Results for point defects in crystals that contain sulfur, change in volume per atom and distance to the site's neighbours

For 13 point defects in crystals that contain sulfur, change in volume per atom and distance to the site's neighbours were computed with MACE-MPA-0, using MACE 0.3.16, and are collected below.

| crystal | crystal structure | defect | change in volume (%) | mean distance to neighbours (Å) |
|---|---|---|---|---|
| Zn5Se2S3 | I-4m2 | Al-doped, cell of 50 atoms | -0.293 | 2.30 |
| Pb5Se4S | Immm | 12.5% P | -1.589 | 2.95 |
| NiS | R3m | 6.67% Cu | 0.623 | 2.43 |
| ReMoTe2S2 | Imm2 | N-doped, cell of 24 atoms | -0.240 | 2.03 |
| ZnAlGaS4 | I-4 | Bi-doped, cell of 35 atoms | 3.320 | 2.73 |
| KYSO | Pmm2 | 12.5% Cl | 4.944 | 2.78 |
| MgCdS2 | P3m1 | Cu-doped, cell of 36 atoms | -1.528 | 2.34 |
| Mg2SeS | R-3m | Br-doped, cell of 32 atoms | 1.270 | 2.82 |
| PtS | P4_2/mmc | 12.5% P | -0.582 | 2.32 |
| CdPbTeS | R3m | 7.69% As | -0.797 | 2.96 |
| ZnAg2SiS4 | Pc | Sb-doped, cell of 32 atoms | 2.133 | 2.61 |
| OsS2 | Pa-3 | P-doped, cell of 48 atoms | 0.207 | 2.35 |
| Zn4Cd2Te3S3 | Cm | Ga-doped, cell of 36 atoms | -1.218 | 2.51 |

The largest distance to the site's neighbours in the table belongs to CdPbTeS with 7.69% As (2.96 Å), the smallest distance to the site's neighbours to N-doped ReMoTe2S2 (2.03 Å). Plotted against each other, distance to the site's neighbours and change in volume per atom scatter without a clear trend in this set.